# Computed formation energy and lattice parameter a of crystals of space group P4mm that contain gold

Calculations with PBE in VASP supply the formation energy and lattice parameter a of 8 crystals of space group P4mm that contain gold, and the table collects the results.

```
crystal,formation energy (eV/atom),a (Å)
ZrInCoAu,-0.267,3.29
Ni3Au5,0.052,2.92
La2MnAl6Au,-0.454,4.33
Co3Au5,0.132,2.84
InAu9SnSb,-0.021,4.22
Au5Pt3,0.029,2.86
BaTaAl4Au4,-0.267,4.33
ZrInFeAu,-0.210,3.36
```

As a tendency, the crystals whose formation energy is higher show a smaller lattice parameter a, even if a few do not fit. A counterexample is provided by InAu9SnSb, whose formation energy of -0.021 eV/atom is higher than the -0.267 eV/atom of ZrInCoAu, while its lattice parameter a (4.22 Å) is nevertheless larger than the 3.29 Å of ZrInCoAu. Of all the crystals in the table, Co3Au5 has the highest formation energy, at 0.132 eV/atom, whereas La2MnAl6Au has the lowest formation energy, at -0.454 eV/atom.